## Crystals that contain silicon: densities of states near the Fermi level

We calculated the densities of states near the Fermi level of 17 crystals that contain silicon. The method was PBEsol. The calculations ran in FLEUR. Structure relaxation was done separately, with r2SCAN. The mean atomic mass is not a result of the calculations. It follows from the formula.

```
crystal              mean atomic mass (u)  DOS within 0.2 eV of the Fermi level (states/eV per atom)
Hf5Si4N (R-3m)                     101.88                                                      0.429
ZrTiSi4 (F222)                      41.91                                                      0.357
Nb2NiSi2 (Immm)                     60.14                                                      0.297
Si5C (I-4m2)                        25.41                                                      0.056
HfTaRu4Si4 (P4/mmm)                 87.61                                                      0.542
HfCu2Si2 (I4/mmm)                   72.35                                                      0.264
Zr2HfMoSi4 (Pm)                     71.15                                                      0.550
Ru3SiGe4 (P3m1)                     77.73                                                      0.728
Ni3PtSi4 (R3)                       60.44                                                      0.385
SiSn3 (I-42d)                       96.05                                                      0.509
PtSi (Pnma)                        111.58                                                      0.233
Hf2VPtSi4 (Pm)                      89.42                                                      0.577
Si5Sn2Pb (Cmm2)                     73.13                                                      0.084
TaSiGe (Fdd2)                       93.89                                                      0.285
TiSi2 (Cmcm)                        34.68                                                      0.266
HfTi2MoSi4 (Pmm2)                   60.31                                                      0.640
TiTa2WSi4 (Pmm2)                    88.24                                                      0.440
```

No crystal in the table has a density of states near the Fermi level above that of Ru3SiGe4, which is 0.728 states/eV per atom. No crystal has one below that of Si5C, which is 0.056 states/eV per atom. Compare the mean atomic mass with the density of states near the Fermi level. No clear pattern appears.